For 9 crystals of space group Cm, we calculated the band gaps using AM05 as implemented in Quantum ESPRESSO 7.5, and the results are collected here. The crystal structures were relaxed beforehand with PBEsol. The mean atomic mass comes from the formula alone and needs no calculation.

```
crystal     band gap (eV)  mean atomic mass (u)
Zn3HgTe2S2          0.000                    90
WMoAs2P2            0.000                    82
In4AsP3             0.306                    78
AlGa5As6            0.572                    69
La4SeS3O4           1.009                    66
AlGa5P6             1.396                    47
Sc3GaIn2N6          1.676                    43
AlGa5N6             2.221                    38
YSc2Al3N6           2.627                    29
```

The mean atomic mass and the band gap broadly move in opposite directions: where the mean atomic mass is higher, the band gap is mostly smaller.